For 11 crystals that contain aluminium, the following table gives the elastic constant C12, shear modulus, volume per atom and elastic constant C11. All values were calculated with revPBE+D3(BJ), using CP2K.

\begin{tabular}{lrrrr}
\hline
crystal & C12 (GPa) & shear modulus (GPa) & volume per atom (Å³) & C11 (GPa) \\
\hline
AlIn2Sb3 (P3m1) & 32.5 & 23 & 32.451 & 82.61 \\
InAlSb2 (P-4m2) & 22.8 & 25 & 31.331 & 89.13 \\
AlIn2As3 (P3m1) & 42.0 & 30 & 26.067 & 108.22 \\
AlSb (wurtzite) & 40.4 & 30 & 28.471 & 102.94 \\
Al3As2P (P3m1) & 52.0 & 45 & 21.332 & 151.43 \\
AlBSb2 (P-4m2) & 22.2 & 46 & 22.837 & 143.59 \\
Al2AsP (R3m) & 53.8 & 46 & 20.898 & 155.71 \\
AlP (rock salt) & 54.5 & 64 & 15.186 & 243.12 \\
AlInO3 (R32) & 161.9 & 88 & 10.720 & 342.67 \\
AlN (wurtzite) & 137.9 & 126 & 10.172 & 392.86 \\
AlN (rock salt) & 157.6 & 257 & 7.990 & 495.01 \\
\hline
\end{tabular}

Ranking the crystals by elastic constant C11 gives precisely the opposite sequence to ranking them by volume per atom.